Below are band gaps of 11 crystals of four elements, calculated with optB88-vdW using CP2K 2026.2. The structures were relaxed with PBEsol beforehand. The mean atomic mass needs no calculation, just the formula.

| crystal | band gap (eV) | mean atomic mass (u) |
|---|---|---|
| YGa2InN4 (R3m) | 0.921 | 49.9 |
| TiNb3CN3 (R3m) | 0.000 | 47.6 |
| Zr4Al2CN (P-3m1) | 0.000 | 55.6 |
| AlInSbAs (R3m) | 0.000 | 84.6 |
| Na4SrCS (P-6m2) | 0.000 | 32.0 |
| Al2GaBN4 (P3m1) | 3.507 | 23.8 |
| Li6HS2Cl (C2) | 3.516 | 14.2 |
| ScAlInN3 (Imm2) | 1.937 | 38.1 |
| LaMg2TaO6 (R-3) | 4.346 | 46.4 |
| Al2Ga3BN6 (Cm) | 3.034 | 29.8 |
| Ti2TaNbSi8 (Cm) | 0.000 | 49.5 |

Split the table: the 3 crystals that contain carbon average 0.000 eV in band gap, the others 2.158 eV. Where the mean atomic mass is higher, the band gap is mostly smaller.

YGa2InN4 breaks the pattern relative to Na4SrCS, with a higher mean atomic mass (49.9 u vs 32.0 u) but a larger band gap (0.921 eV vs 0.000 eV). LaMg2TaO6 and Al2Ga3BN6 also break the trend: LaMg2TaO6 has the higher mean atomic mass (46.4 u against 29.8 u), yet its band gap is larger (4.346 eV against 3.034 eV).